Crystals of space group P2_1/c and their band gap, density and volume per atom

We worked through 12 crystals of space group P2_1/c in VASP 6.6.1, computing the band gap, density and volume per atom of each with PBE, and the results went into the table below.

| crystal | band gap (eV) | density (g/cm³) | volume per atom (Å³) |
|---|---|---|---|
| K2SnBr6 | 1.80 | 3.437 | 36.303 |
| HfS2 | 0.91 | 6.599 | 20.349 |
| AgP2 | 0.62 | 4.880 | 19.260 |
| PdBi | 0.00 | 11.941 | 21.931 |
| Sr2ZnWO6 | 3.12 | 6.669 | 12.959 |
| Ca2ZrHfTe6 | 0.23 | 5.925 | 31.264 |
| RhRuO4 | 0.00 | 6.965 | 10.648 |
| NaMnF4 | 1.24 | 3.142 | 13.560 |
| CoAgSb4 | 0.00 | 7.814 | 23.157 |
| Cs2Se | 1.82 | 4.083 | 46.742 |
| CdCoSb4 | 0.00 | 7.457 | 24.436 |
| CdGeN2 | 0.66 | 6.103 | 14.492 |

PdBi stood out with the highest density of the set, 11.941 g/cm³, and NaMnF4 with the lowest density, 3.142 g/cm³. We saw density run against band gap in the main, so that a larger band gap usually went with a lower density. One exception was Sr2ZnWO6 against AgP2. Sr2ZnWO6 had the larger band gap (3.12 eV against 0.62 eV), yet its density was higher, 6.669 g/cm³ against 4.880 g/cm³.